# Calculated elastic constant C33, basal-plane product of resistivity and mean free path and c-axis Drude plasma energy of crystals of space group P6/mmm

Calculated values of the elastic constant C33, basal-plane product of resistivity and mean free path and c-axis Drude plasma energy are reported here for 6 crystals of space group P6/mmm. All calculations were carried out in Quantum ESPRESSO 7.5 at the PBEsol level.

```
crystal  C33 (GPa)  basal-plane product of resistivity and mean free path (×10⁻¹⁶ Ω m²)  c-axis Drude plasma energy (eV)
LaHg2         60.4                                                               16.285                            6.264
LaCu2         80.0                                                                9.554                            4.333
ZrB2         455.6                                                               21.927                            4.312
HfB2         475.5                                                               20.858                            4.572
TiB2         475.5                                                               20.794                            3.438
TaB2         482.2                                                                5.779                            9.378
```

The values show no evident connection between the elastic constant C33 and the basal-plane product of resistivity and mean free path.